Computed density and volume per atom for a set of crystals with the spinel structure

Calculations with MACE-MPA-0 in MACE 0.3.16 provided the density and volume per atom of 13 crystals with the spinel structure, which are presented in the following table. The mean atomic mass is determined by the formula of each crystal and is therefore independent of the calculations.

```
crystal   mean atomic mass (u)  density (g/cm³)  volume per atom (Å³)
Lu2HgS4                  96.97              6.4                  25.0
CuRh2Se4                 83.61              6.9                  20.2
ZnCr2Se4                 69.32              5.4                  21.3
CaNi2Se4                 67.62              5.0                  22.6
ZnIn2S4                  60.47              4.6                  22.0
MnIn2O4                  49.80              6.0                  13.7
ZnFe2S4                  43.62              4.5                  16.1
ZnCr2S4                  42.52              3.9                  18.2
Cr2FeS4                  41.15              3.9                  17.4
ZnGa2O4                  38.40              5.9                  10.8
ZnCr2O4                  33.34              5.1                  10.8
Sc2ZnO4                  31.33              4.2                  12.2
MnAl2O4                  24.70              4.0                  10.2
```

The volume per atom ranges from 10.2 Å³ for MnAl2O4 to 25.0 Å³ for Lu2HgS4. The data suggest a general tendency: where the mean atomic mass is higher, the volume per atom is usually larger too. CuRh2Se4 and CaNi2Se4 go against this tendency. CuRh2Se4 has the higher mean atomic mass of the two (83.61 u against 67.62 u). Yet its volume per atom is smaller: 20.2 Å³ against 22.6 Å³.